### Computed lattice parameter a and effective hole mass: crystals of space group I-4m2 that contain oxygen

Listed below are 7 crystals of space group I-4m2 that contain oxygen together with their lattice parameter a and effective hole mass. All values were calculated with RPBE using VASP.

```
crystal	a (Å)	hole mass (mₑ)
ZrHfGe2O8	6.81	2.5
ZrHfSiGeO8	6.77	3.0
YVSi2O8	6.72	2.7
VInSi2O8	6.54	2.4
ScVSi2O8	6.49	2.4
VGaSi2O8	6.25	1.9
Na2LaLuO4	4.72	1.1
```

When the crystals are compared by effective hole mass, those with the larger values are mostly found to have a larger lattice parameter a too. This does not hold for every pair. ZrHfSiGeO8 has a larger effective hole mass than ZrHfGe2O8 (3.0 mₑ against 2.5 mₑ), but a smaller lattice parameter a (6.77 Å against 6.81 Å). For ZrHfSiGeO8, an effective hole mass of 3.0 mₑ is calculated, which is the largest in the table. The smallest effective hole mass is that of Na2LaLuO4, 1.1 mₑ.